Work function and density of states near the Fermi level for a set of films with (010) faces

The work function and density of states near the Fermi level listed here for 11 films with (010) faces are calculated values (r2SCAN, VASP). Structures were relaxed beforehand with PBE.

```
crystal	crystal structure	film	work function (eV)	DOS within 0.2 eV of the Fermi level (states/eV per atom)
VCoSi(010)	Pnma	7.1 Å	4.8	1.165
VPt2(010)	Immm	7.6 Å	4.8	1.045
TiWSi2(010)	P-6m2	4.5 Å	3.8	0.910
W2Mo(010)	Cmmm	14.3 Å	3.9	0.838
ZrWSi2(010)	–	10 Å, Zr at the surface	3.5	0.616
HfTi3N4(010)	C2/m	4.6 Å	3.2	0.568
NiPdSiGe(010)	–	12 Å, Ge at the surface	4.8	0.520
ZrSi(010)	Pnma	7.6 Å	3.5	0.417
RhSi(010)	–	9 Å, Rh at the surface	4.6	0.281
ZrTiCrN3(010)	Imm2	8.8 Å	2.9	0.279
B2AsN(010)	C2/m	3.9 Å	4.9	0.197
```

The work function is largest for B2AsN(010) (4.9 eV) and smallest for ZrTiCrN3(010) (2.9 eV). No pattern connecting density of states near the Fermi level and work function emerges from this table. Averaged over the 3 crystals that contain zirconium, the work function is 3.3 eV, against 4.3 eV for the rest. Although RhSi(010) and ZrTiCrN3(010) almost match in density of states near the Fermi level, at 0.281 states/eV per atom and 0.279 states/eV per atom, their work functions differ clearly, at 4.6 eV and 2.9 eV.